Point defects in crystals that contain molybdenum and their change in volume per atom and distance to the site's neighbours

We calculated the change in volume per atom and distance to the site's neighbours of 7 point defects in crystals that contain molybdenum with PET-MAD-S 1.6, using UPET, and the results are collected in the table.

```
crystal   crystal structure                                                              defect  change in volume (%)  mean distance to neighbours (Å)
MoN                P6_3/mmc                                                            6.25% Lu                  1.86                             2.31
MoBi6O12                R-3                                                             4.17% S                  6.46                             2.64
Mo3Ge                 Pm-3n                                                              25% Ga                  0.05                             2.76
MoP                 WC type  Sb-doped, +2% biaxial strain in the (0001) plane, cell of 36 atoms                  1.12                             2.63
NbMo2                  Fmmm                                                            12.5% Ta                 -0.08                             2.80
MoSiC2               P6_3mc                                                              25% Nb                  1.55                             2.08
ZrMo2           cubic Laves                                                            12.5% Hf                 -0.60                             3.18
```

As a rule, though not a strict one, the crystals with a larger change in volume per atom are those with a smaller distance to the site's neighbours. The tendency does not always hold. For MoBi6O12 with 4.17% S the change in volume per atom is 6.46 %, for MoSiC2 with 25% Nb it is 1.55 %. The distance to the site's neighbours of MoBi6O12 with 4.17% S is 2.64 Å, which is larger than the 2.08 Å of MoSiC2 with 25% Nb.